Calculations with rev-vdW-DF2, performed in VASP 6.6.1, provide the density of states near the Fermi level, maximum atomic spin moment and degree of spin polarisation near the Fermi level of the 11 crystals of three elements shown below. Before these calculations, all structures had been relaxed using PBEsol. Unlike the other columns, the mean atomic mass is derived from the formula rather than from the calculations.

```
crystal   structure  DOS within 0.2 eV of the Fermi level (states/eV per atom)  max. spin moment of an atom (μB)  degree of spin polarisation (%)  mean atomic mass (u)
SrMn2P2       P-3m1                                                        0.7                               1.8                             13.5                    52
ScHfFe4       F-43m                                                        0.8                               1.7                             17.1                    74
Cr3MoAs4       P2/m                                                        0.7                               2.5                             25.8                    69
VMnO4          Cmmm                                                        0.5                               2.6                             28.4                    28
NbCr4C5        R-3m                                                        0.8                               1.4                             34.5                    36
ScHfMn4       F-43m                                                        1.2                               0.5                             39.7                    74
SrMn2Sb2      P-3m1                                                        1.1                               3.0                             43.6                    88
In2Co2Au       P3m1                                                        1.2                               0.7                             49.1                   109
Fe2AsBr       P-6m2                                                        0.9                               1.9                             53.2                    67
LaMnSi       P4/nmm                                                        0.8                               1.8                             62.0                    74
Co5CuSn2       Pmm2                                                        1.5                               1.1                             64.3                    74
```

Among these crystals, Co5CuSn2 shows the highest degree of spin polarisation near the Fermi level (64.3 %), while SrMn2P2 shows the lowest (13.5 %). As a rule, though with some exceptions, the degree of spin polarisation near the Fermi level is higher for crystals whose density of states near the Fermi level is higher. The tendency does not hold for ScHfMn4 and LaMnSi: ScHfMn4 has the higher density of states near the Fermi level of the two, 1.2 states/eV per atom against 0.8 states/eV per atom, but its degree of spin polarisation near the Fermi level, 39.7 %, is lower than that of LaMnSi, 62.0 %. Similarly, ScHfFe4 has a higher density of states near the Fermi level than VMnO4 (0.8 states/eV per atom and 0.5 states/eV per atom, respectively), whereas its degree of spin polarisation near the Fermi level is lower, at 17.1 % against 28.4 % for VMnO4.